A comparison of formation energy and density in crystals that contain hydrogen

The table gives calculated values of the formation energy and density for 6 crystals that contain hydrogen. The calculations were done in SevenNet 0.13.0 with SevenNet-0+D3(BJ). The column with the mean atomic mass follows from the formula alone and is not a calculated result.

| crystal | structure | formation energy (eV/atom) | mean atomic mass (u) | density (g/cm³) |
|---|---|---|---|---|
| AlH3 | Pnnm | -0.06 | 8 | 1.338 |
| MgAl2H8 | P-3m1 | -0.06 | 8 | 1.127 |
| CuSiH12N2O6 | P-1 | -1.07 | 10 | 2.588 |
| PH2C8SF3 | P-1 | -0.27 | 15 | 2.008 |
| Sc2H3Br3 | R32 | -1.17 | 42 | 4.192 |
| K2CaH2I2 | P4/mmm | -1.14 | 53 | 2.823 |

As a rough trend, the density is lower for crystals whose formation energy is higher.